For 9 films that contain carbon, the density of states near the Fermi level and work function were calculated with PW91, using GPAW, and are collected in the table. The crystal structures had been relaxed beforehand with PBEsol.

```
crystal         crystal structure                    film  DOS within 0.2 eV of the Fermi level (states/eV per atom)  work function (eV)
Si2GeC(11-20)                 R3m                   8.8 Å                                                       0.27                 4.6
MgBC(11-20)                 P-6m2                   5.7 Å                                                       0.27                 3.4
Si7C(010)                      Cm                   9.1 Å                                                       0.28                 4.8
WSiC2(11-20)               P6_3mc                   7.7 Å                                                       0.30                 4.7
ZrC(110)                rock salt                   8.3 Å                                                       0.46                 3.5
Ti3Si2C(100)                    –  10 Å, C at the surface                                                       0.52                 3.0
Ta3W2C5(11-20)                  –   8 Å, W at the surface                                                       0.60                 4.6
TaVC2(110)                 P4/mmm                   6.5 Å                                                       0.65                 3.8
Ge4SnC(11-20)                P3m1                   3.9 Å                                                       0.71                 4.5
```

The work function and the density of states near the Fermi level do not appear to be related in any clear way here. At the top of the range in work function stands Si7C(010) with 4.8 eV. At the bottom stands Ti3Si2C(100) with 3.0 eV.